Electron affinity, ionisation energy and band gap of sheets that contain selenium

Calculated values of electron affinity, ionisation energy and band gap are given below for 9 sheets that contain selenium. All were obtained with SCAN using VASP 6.6.1. Structural relaxation was carried out in advance with PBE+D3(BJ).

| crystal | form | electron affinity (eV) | ionisation energy (eV) | band gap (eV) |
|---|---|---|---|---|
| InSe | turned 180°, Se over a hollow | 4.58 | 5.847 | 1.3 |
| BiSbTeSe2 | single layer | 4.73 | 5.766 | 1.0 |
| MoSe2 | 4 layers | 4.17 | 5.158 | 1.0 |
| As2Se3 | 2 layers | 4.47 | 5.412 | 0.9 |
| Sb2Se3 | 2 layers | 4.26 | 5.124 | 0.9 |
| WTeSe | 4 layers | 3.46 | 4.201 | 0.7 |
| Bi2Te2Se | 2 layers | 4.59 | 5.168 | 0.6 |
| BiSbTe2Se | 2 layers | 4.47 | 4.979 | 0.5 |
| Sb4Te3Se3 | 2 layers | 4.64 | 4.983 | 0.3 |

The band gap ranges from 0.3 eV for Sb4Te3Se3 to 1.3 eV for InSe. Where the band gap is larger, the ionisation energy is, as a rule, higher too. This tendency is not followed by MoSe2 and As2Se3. Although MoSe2 has the larger band gap (1.0 eV against 0.9 eV), its ionisation energy is lower (5.158 eV against 5.412 eV). Averaged over the 5 crystals that contain tellurium, the band gap is 0.6 eV. For the other crystals the average is 1.0 eV.